# Calculated minimum direct gap and effective electron mass of crystals that contain strontium

This table collects the calculated minimum direct gap and effective electron mass of 13 crystals that contain strontium. All values come from mBJ calculations carried out in VASP 6.6.1. Each structure had first been relaxed with r2SCAN.

| crystal | structure | minimum direct gap (eV) | electron mass (mₑ) |
|---|---|---|---|
| Sr2TaInO6 | Fm-3m | 5.6 | 1.9 |
| Sr2HfTiO6 | Pmm2 | 3.7 | 2.0 |
| Sr6BiSbN2 | Fm-3m | 0.8 | 0.3 |
| Sr3HfTiO7 | I4mm | 3.2 | 0.9 |
| SrCaSn2O6 | P4/mmm | 4.3 | 0.3 |
| Sr2HfPbO6 | Fm-3m | 4.0 | 0.4 |
| Ba2SrTi3O9 | Amm2 | 3.2 | 0.9 |
| Sr2TiPbO6 | Amm2 | 2.8 | 0.5 |
| BaSrTi2O6 | Amm2 | 3.1 | 0.9 |
| BaSrHf2O6 | P4/mmm | 5.5 | 0.6 |
| SrTiAl2O6 | R32 | 2.3 | 1.5 |
| SrHfO3 | cubic perovskite | 5.7 | 0.6 |
| BaSrZr2O6 | Cmcm | 4.4 | 0.7 |

Within this set of crystals, the minimum direct gap cannot be read off from the effective electron mass.